## Crystals of four elements: calculated minimum optical phonon frequency, Young's modulus and elastic constant C44

For 10 crystals of four elements, the minimum optical phonon frequency, Young's modulus and elastic constant C44 were calculated in MACE at the MACE-MPA-0+D3(BJ) level and are listed below.

| crystal | min. optical phonon at Γ (cm⁻¹) | Young's modulus (GPa) | C44 (GPa) |
|---|---|---|---|
| Ga2Tl2TeSe3 (P3m1) | 14 | 28 | 5.79 |
| NbAlSi2O8 (I-4m2) | 54 | 95 | 8.63 |
| Cd3Hg2SeS4 (R3m) | 17 | 34 | 10.07 |
| Zn2Be3Cd2Te7 (R3m) | 17 | 52 | 14.28 |
| ScSb3Te4Se2 (R3m) | 22 | 44 | 19.02 |
| CuSiAsS (R3m) | 78 | 85 | 27.63 |
| In4SbAsP2 (P-42m) | 49 | 58 | 31.18 |
| Li2NbBiO6 (R-3) | 119 | 176 | 81.47 |
| ScAlB2N4 (P-42m) | 245 | 232 | 84.39 |
| BaHfAl2O6 (P4/mmm) | −180 | 246 | 99.33 |

Of all entries, BaHfAl2O6 has the highest elastic constant C44 at 99.33 GPa, while Ga2Tl2TeSe3 has the lowest at 5.79 GPa. Young's modulus and elastic constant C44 tend to rise together here, with some exceptions. Compare NbAlSi2O8 with ScSb3Te4Se2. The Young's modulus of NbAlSi2O8 is higher (95 GPa against 44 GPa), yet its elastic constant C44 (8.63 GPa) is lower than that of ScSb3Te4Se2 (19.02 GPa). For the 3 entries that contain selenium, the mean elastic constant C44 comes to 11.63 GPa. For the rest it is 49.56 GPa.

Imaginary phonon frequencies are reported in this table as negative values. A structure with one or more of them is not stable in this form. As a caveat, a calculation of this type cannot confirm that all of these crystals can be made. Some are known only on paper.